We calculate the minimum direct gaps of 10 crystals that contain gallium with RPBE in GPAW and collect the values in the table below. All structures were relaxed with r2SCAN before these calculations. Unlike the other columns, the mean atomic mass follows directly from the formula.

| crystal | structure | mean atomic mass (u) | minimum direct gap (eV) |
|---|---|---|---|
| AlGa2SbAs2 | Pm | 73.01 | 0.3 |
| LuGaO3 | P6_3/mmc | 58.54 | 2.8 |
| GaAs | wurtzite | 72.32 | 0.6 |
| AlGa2As2P | Pm | 57.87 | 1.3 |
| GaIn3S4 | I-42m | 67.80 | 0.2 |
| AlGaO3 | Cm | 28.94 | 3.5 |
| Al2GaAs3 | Imm2 | 58.08 | 1.6 |
| AlGaIn4As6 | Cm | 83.79 | 0.2 |
| AlGaIn2S6 | P-6m2 | 51.87 | 0.4 |
| AlGa3O6 | R3 | 33.21 | 3.7 |

- Crystals that contain oxygen (3 of them) reach a mean minimum direct gap of 3.3 eV, against 0.7 eV for the rest.
- The minimum direct gap and the mean atomic mass largely move in opposite directions.
- LuGaO3 breaks the pattern relative to AlGaIn2S6. Its minimum direct gap is larger (2.8 eV against 0.4 eV), and still its mean atomic mass is higher (58.54 u against 51.87 u).